The table below lists the density of states near the Fermi level, minimum optical phonon frequency and volume per atom of 7 crystals of two elements, all of which were calculated with PBE in VASP.

| crystal | DOS within 0.2 eV of the Fermi level (states/eV per atom) | min. optical phonon at Γ (cm⁻¹) | volume per atom (Å³) |
|---|---|---|---|
| AlCo (P2_13) | 0.802 | 137.7 | 12.106 |
| Al3Pt2 (P-3m1) | 0.176 | 103.9 | 16.291 |
| ZrCd3 (Cu3Au type) | 0.826 | 90.2 | 21.695 |
| VO2 (I4_1/amd) | 0.671 | 81.9 | 11.028 |
| Al3Ag2 (P-3m1) | 0.348 | 60.0 | 18.231 |
| NiBi2 (C2/m) | 0.480 | 55.2 | 24.407 |
| Ga3Sn (Cm) | 0.285 | 48.0 | 23.143 |

- There is a tendency in the table for a larger volume per atom to go together with a lower minimum optical phonon frequency, even if not every crystal fits it.
- When Al3Pt2 and VO2 are compared, the tendency is reversed: Al3Pt2 has the larger volume per atom, 16.291 Å³ against 11.028 Å³, yet its minimum optical phonon frequency is higher, 103.9 cm⁻¹ against 81.9 cm⁻¹.
- A mean volume per atom of 15.543 Å³ is found for the 3 crystals that contain aluminium, against 20.068 Å³ for all the others.